Point defects in crystals that contain magnesium: calculated defect formation energy and maximum gap near the Fermi level

Using Quantum ESPRESSO at the PBEsol level, we calculated the defect formation energy and maximum gap near the Fermi level of 8 point defects in crystals that contain magnesium. The results are tabulated below.

```
crystal    crystal structure                                                                                      defect  defect formation energy (eV)  max. gap near the Fermi level (eV)
MgGa2GeN4               Pmm2                                                         Ge-on-Ga antisite, cell of 32 atoms                         1.673                                0.93
MgZnSn2O6                 R3                                                         Sn-on-Mg antisite, cell of 40 atoms                         4.757                                1.46
MgZnO2                Pmn2_1  O vacancy (next to 3 Mg and 1 Zn), +2% biaxial strain in the (001) plane, cell of 31 atoms                         5.390                                1.81
MgGa2O4                 Imma                                                                Mg vacancy, cell of 27 atoms                         8.957                                2.12
Mg3Zn2O5                R-3m                                                                Zn vacancy, cell of 39 atoms                         5.375                                2.94
Mg3Al2O6                 R3m                                                  Al vacancy (6-fold site), cell of 43 atoms                        10.810                                3.18
Mg2ZnO3                P-3m1                                                         Mg-on-Zn antisite, cell of 24 atoms                        -2.875                                3.30
Mg4ZnO5                 R-3m                                                         Mg-on-Zn antisite, cell of 40 atoms                        -2.880                                3.61
```

The maximum gap near the Fermi level ranges from 0.93 eV for the Ge-on-Ga antisite in MgGa2GeN4 to 3.61 eV for the Mg-on-Zn antisite in Mg4ZnO5. The maximum gap near the Fermi level does not appear to follow the defect formation energy in any consistent way here. For the O vacancy in MgZnO2, the defect formation energy is 5.390 eV and the maximum gap near the Fermi level 1.81 eV. For the Zn vacancy in Mg3Zn2O5, the figures are 5.375 eV and 2.94 eV, so a similar defect formation energy comes with a clearly different maximum gap near the Fermi level. The energies below are for neutral defects, taking the pure elements as the source and sink of the exchanged atoms.